In this example, 13 point defects in crystals that contain antimony are compared. Their maximum atomic spin moment and maximum gap near the Fermi level were calculated with rev-vdW-DF2, using VASP 6.6.1.

| crystal | crystal structure | defect | max. spin moment of an atom (μB) | max. gap near the Fermi level (eV) |
|---|---|---|---|---|
| BiSb3Te5Se | R3m | Ti-doped, cell of 30 atoms | 0.799 | 0.2 |
| GeBi2Sb2Te7 | P3m1 | Ti-doped, cell of 36 atoms | 0.793 | 0.3 |
| GeSb4Te7 | P-3m1 | Ti-doped, cell of 36 atoms | 0.781 | 0.2 |
| Ge2Sb2Te5 | P-3m1 | 12.5% Ti | 0.756 | 0.4 |
| Sb2Te2Se | R3m | Ti-doped, cell of 35 atoms | 0.535 | 0.4 |
| SbSI | Pnma | Te-doped, cell of 24 atoms | 0.335 | 1.0 |
| SbI3 | R-3 | Te-doped, cell of 32 atoms | 0.323 | 1.6 |
| SbSeI | Pnma | 12.5% Te | 0.308 | 0.8 |
| BSbN2 | P-3m1 | C-doped, cell of 32 atoms | 0.274 | 0.8 |
| Sb2Se3 | Pnma | 6.25% Si | 0.178 | 0.3 |
| TlSbO2 | P4mm | 25% Zn, −2.25% biaxial strain in the (001) plane | 0.139 | 0.6 |
| BiSbTe2Se | R3m | Sb vacancy (site 1 of 2), cell of 29 atoms | 0.100 | 0.2 |
| GeSb2Te3Se | R3m | Ge vacancy, cell of 27 atoms | 0.001 | 0.3 |

- For Ti-doped BiSb3Te5Se, the maximum atomic spin moment is largest in the table, at 0.799 μB. For the Ge vacancy in GeSb2Te3Se, it is smallest, at 0.001 μB.
- From these values, no clear connection between maximum gap near the Fermi level and maximum atomic spin moment can be drawn.
- For the 7 crystals that contain tellurium, the maximum atomic spin moment averages 0.538 μB. The remaining crystals average 0.260 μB.